The density of states near the Fermi level and distance to the site's neighbours of point defects in crystals that contain carbon

Each row of the table is one of 12 point defects in crystals that contain carbon. The columns give the density of states near the Fermi level and distance to the site's neighbours from PBE calculations. VASP 6.6.1 was used for all of them.

```
crystal   crystal structure                      defect  DOS within 0.4 eV of the Fermi level (states/eV per atom)  mean distance to neighbours (Å)
ZrHfCN                  R3m  Pb-doped, cell of 28 atoms                                                       0.25                           2.5067
TiTa3C4               Pm-3m                     12.5% W                                                       0.29                           2.2373
Ta3CN2                P-6m2  Sb-doped, cell of 24 atoms                                                       0.37                           2.4135
Ti4VCN4                 R3m                       25% O                                                       0.51                           2.2241
Ti5Al2C3               R-3m                     16.7% B                                                       0.44                           2.2049
Ti2CN              I4_1/amd                       25% B                                                       0.29                           2.1793
TiC               rock salt   N-doped, cell of 54 atoms                                                       0.16                           2.1630
Si2GeC                 P3m1                       25% B                                                       0.16                           2.0406
Si5C                   C2/m  Mg-doped, cell of 24 atoms                                                       0.16                           2.6326
HfTi2CN2             I4/mmm  Sn-doped, cell of 30 atoms                                                       0.35                           2.2391
NbWMoC3                P3m1   N-doped, cell of 24 atoms                                                       0.33                           2.2290
Ti3CN2                P-3m1   O-doped, cell of 24 atoms                                                       0.39                           2.2119
```

The distance to the site's neighbours and the density of states near the Fermi level show no clear relation in this table. For TiTa3C4 with 12.5% W and Ti4VCN4 with 25% O, the distance to the site's neighbours nearly matches, at 2.2373 Å and 2.2241 Å. The density of states near the Fermi level clearly does not, at 0.29 states/eV per atom and 0.51 states/eV per atom.